Table of silicon-doped crystals with maximum atomic spin moment, gap between filled and empty levels and distance to the site's neighbours

What follows is a table of 7 silicon-doped crystals. The maximum atomic spin moment, gap between filled and empty levels and distance to the site's neighbours in it were calculated at the rVV10 level with the unnamed code.

| crystal | crystal structure | defect | max. spin moment of an atom (μB) | gap between filled and empty levels (eV) | mean distance to neighbours (Å) |
|---|---|---|---|---|---|
| BN | P-6m2 | Si-doped, cell of 48 atoms | 0.1 | 0.704 | 1.920 |
| Sb2S3 | Pnma | Si-doped, cell of 40 atoms | 0.2 | 0.448 | 2.191 |
| PdN2O6 | P2_1/c | Si-doped, cell of 36 atoms | 0.4 | 0.223 | 1.584 |
| HfS3 | P2_1/m | Si-doped, cell of 32 atoms | 0.6 | 0.053 | 2.815 |
| InBi3Se6 | Cm | Si-doped, cell of 30 atoms | 0.2 | 0.000 | 2.905 |
| TiPBr | P3m1 | Si-doped, cell of 27 atoms | 0.2 | 0.000 | 2.553 |
| Bi2Te2S | R-3m | Si-doped, cell of 35 atoms | 0.2 | 0.000 | 2.986 |

There is a general tendency for the distance to the site's neighbours to be smaller when the gap between filled and empty levels is larger, but it is a tendency, not a strict rule. For Si-doped BN and Si-doped PdN2O6, the gap between filled and empty levels is 0.704 eV and 0.223 eV, and the distance to the site's neighbours is 1.920 Å and 1.584 Å. Here the crystal with the larger gap between filled and empty levels has the larger distance to the site's neighbours, against the tendency.